Calculated formation energy and Fermi velocity for crystals that contain silicon

The formation energy and Fermi velocity below were calculated for 6 crystals that contain silicon with SCAN, using VASP.

```
crystal     structure  formation energy (eV/atom)  mean Fermi velocity (×10⁵ m/s)
VWSi2            Pmmm                     -0.0570                           5.340
TiMoSi2         P-6m2                     -0.3365                           4.303
TiTaSi2          Pmmm                     -0.3747                           5.828
CoSi2        fluorite                     -0.4234                           7.975
TiNbSi2          Pmmm                     -0.4455                           5.349
PdPtSi   half-Heusler                     -0.8335                           6.703
```

In most cases, a crystal with a higher Fermi velocity has a lower formation energy. VWSi2 and TiMoSi2 are an exception. With 5.340 ×10⁵ m/s against 4.303 ×10⁵ m/s, VWSi2 has the higher Fermi velocity, yet its formation energy of -0.0570 eV/atom is higher than the -0.3365 eV/atom of TiMoSi2. With 5.340 ×10⁵ m/s and 5.349 ×10⁵ m/s, VWSi2 and TiNbSi2 are close in Fermi velocity, while their formation energy is clearly apart (-0.0570 eV/atom and -0.4455 eV/atom). The highest formation energy belongs to VWSi2 at -0.0570 eV/atom, the lowest formation energy to PdPtSi at -0.8335 eV/atom.